Crystals that contain silicon: minimum direct gap and mean nearest-neighbour distance

The table below lists the minimum direct gap and mean nearest-neighbour distance of 13 crystals that contain silicon, all calculated with PBE in Quantum ESPRESSO.

```
crystal                minimum direct gap (eV)  mean nearest-neighbour distance (Å)
Si2Ge (I-4m2)                            0.618                               2.3975
MgSiO3 (Cm)                              1.367                               1.7503
MgSc2SiO6 (P-6m2)                        2.181                               1.8869
TiSi3O8 (C2)                             4.449                               1.6409
ZrSi3O8 (P3m1)                           4.547                               1.6476
SiGe (Pmma)                              0.598                               2.4042
HfSiO4 (I4_1/amd)                        5.741                               1.7219
Mg2SiO4 (I4/mmm)                         4.327                               1.8203
Ti3SiO8 (P2/m)                           1.507                               1.8783
SiGeO4 (Ima2)                            3.921                               1.6603
HfPtSi (half-Heusler)                    2.151                               2.6462
Si4SnC5 (P3m1)                           2.217                               1.9083
SiO2 (P6_3/mmc)                          5.371                               1.6161
```

- The mean nearest-neighbour distance runs from 1.6161 Å for SiO2 up to 2.6462 Å for HfPtSi.
- Mean nearest-neighbour distance and minimum direct gap tend to move in opposite directions here. The crystals with a larger mean nearest-neighbour distance mostly show a smaller minimum direct gap.
- Compare Si4SnC5 and MgSiO3: Si4SnC5 has a mean nearest-neighbour distance of 1.9083 Å and MgSiO3 one of 1.7503 Å, so Si4SnC5 has the larger mean nearest-neighbour distance. Its minimum direct gap is larger, though: 2.217 eV for Si4SnC5, 1.367 eV for MgSiO3.